**Table: minimum direct gaps for crystals that contain cadmium**

For 14 crystals that contain cadmium we calculated the minimum direct gaps with PBEsol in GPAW, and the results are in the table below. All geometries were relaxed with r2SCAN beforehand. Unlike the other columns, the mean atomic mass needs no calculation beyond the formula.

```
crystal           structure  mean atomic mass (u)  minimum direct gap (eV)
CsCdCl3    cubic perovskite                  70.3                     2.08
CdPbS2                 P3m1                  95.9                     1.81
Cd2SiSnP4               I-4                  61.9                     1.09
MgCd2Se3                 Cc                  81.0                     1.08
CdS             zinc blende                  72.2                     0.97
ZnCdSeS                Pmm2                  72.2                     0.86
Cd4SeS3                Pmm2                  78.1                     0.76
ZnCdTe2              Pmn2_1                 108.2                     0.74
Cd3SeS2                Imm2                  80.1                     0.74
ZnCdSeS                P3m1                  72.2                     0.70
CdTe            zinc blende                 120.0                     0.59
ZnCd2HgS4              P3m1                  77.4                     0.58
CsCdIBr2             P4/mmm                 106.4                     0.58
ZnCd5S6                C2/m                  68.3                     0.55
```

The largest minimum direct gap in the table belongs to CsCdCl3 (2.08 eV), the smallest minimum direct gap to ZnCd5S6 (0.55 eV). We see no clear connection between the minimum direct gap and the mean atomic mass here.